# Computed density of states near the Fermi level and work function of films with (11-20) faces

The density of states near the Fermi level and work function of 15 films with (11-20) faces, calculated at the r2SCAN level with VASP, are listed in the table. Structural relaxation was performed separately, using PBEsol, before the properties were computed.

```
crystal          crystal structure                    film  DOS within 0.2 eV of the Fermi level (states/eV per atom)  work function (eV)
PdS(11-20)               NiAs type                   7.2 Å                                                        0.5               5.295
NiS(11-20)                     R3m                   4.7 Å                                                        0.7               5.234
NiTeSe(11-20)                 P3m1                   5.6 Å                                                        0.6               4.987
GeSb2Se4(11-20)               R-3m                   9.7 Å                                                        0.3               4.972
Ge7C(11-20)                   P3m1                   5.7 Å                                                        0.2               4.754
CoCuPt(11-20)                 P3m1                   5.3 Å                                                        0.6               4.679
TaSiC2(11-20)                  R3m                   4.8 Å                                                        0.2               4.459
WMo6(11-20)                    R-3                   5.9 Å                                                        0.9               4.260
HfTaN2(11-20)                P-6m2                   6.0 Å                                                        0.4               4.164
TiNbN2(11-20)                P-6m2                   7.3 Å                                                        0.5               4.057
Nb2CN(11-20)                  P3m1                   9.8 Å                                                        0.5               3.768
Hf4CN3(11-20)                 R-3m                   4.8 Å                                                        0.5               3.510
SrPdAs(11-20)             P6_3/mmc                   6.4 Å                                                        1.1               3.502
BaSi2(11-20)                P6/mmm                   4.1 Å                                                        0.4               3.297
Zr3Hf2(11-20)                    –  8 Å, Hf at the surface                                                        1.0               3.157
```

The densities of states near the Fermi level are not ordered in any evident manner by the work functions. The work functions range from 3.157 eV for Zr3Hf2(11-20) to 5.295 eV for PdS(11-20).